All values in the table come from PBE calculations in Quantum ESPRESSO 7.5, and they cover the maximum shift of a host atom, defect formation energy and density of states near the Fermi level of 13 point defects in crystals that contain titanium.

| crystal | crystal structure | defect | max. shift of a host atom (Å) | defect formation energy (eV) | DOS within 0.4 eV of the Fermi level (states/eV per atom) |
|---|---|---|---|---|---|
| Ti4C3N | R-3m | N-on-C antisite (site 2 of 2), cell of 32 atoms | 0.014 | -1.9 | 0.25 |
| Ti2Cd | I4/mmm | Ti vacancy, cell of 26 atoms | 0.060 | 2.6 | 0.92 |
| Ti5CN4 | R-3m | N vacancy (site 1 of 2), cell of 39 atoms | 0.068 | 2.5 | 0.40 |
| ZrTiVN3 | P3m1 | Zr-on-V antisite, cell of 24 atoms | 0.075 | -1.2 | 0.47 |
| ZrTi2O | Cmmm | Ti vacancy, cell of 31 atoms | 0.080 | 1.8 | 0.77 |
| TiC | rock salt | C vacancy, cell of 31 atoms | 0.083 | -1.0 | 0.23 |
| TiAlNi2 | Heusler | Ni vacancy, cell of 31 atoms | 0.087 | 1.4 | 0.80 |
| HfTiN | Cmmm | N vacancy (next to 2 Hf and 4 Ti), cell of 23 atoms | 0.096 | 4.0 | 0.58 |
| ZrTi2N3 | P-3m1 | H interstitial, cell of 25 atoms | 0.103 | 1.8 | 0.38 |
| ZrTiNbN3 | I4mm | N vacancy (next to 1 Nb, 4 Ti and 1 Zr), −1% biaxial strain in the (001) plane, cell of 29 atoms | 0.109 | 2.3 | 0.39 |
| Hf2TiCN2 | P3m1 | Hf vacancy (next to 6 N), cell of 23 atoms | 0.112 | 3.0 | 0.20 |
| TiRu | CsCl type | O interstitial, cell of 33 atoms | 0.399 | -1.2 | 0.34 |
| BaTi2As2O | P4/mmm | As interstitial, cell of 25 atoms | 1.175 | 1.6 | 0.48 |

Looking at maximum shift of a host atom, the As interstitial in BaTi2As2O comes out highest at 1.175 Å and the N-on-C antisite in Ti4C3N lowest at 0.014 Å. I can't see any clear relation between the density of states near the Fermi level and the maximum shift of a host atom in this table.

These are neutral defects. The energies assume the atoms are exchanged with the pure elements.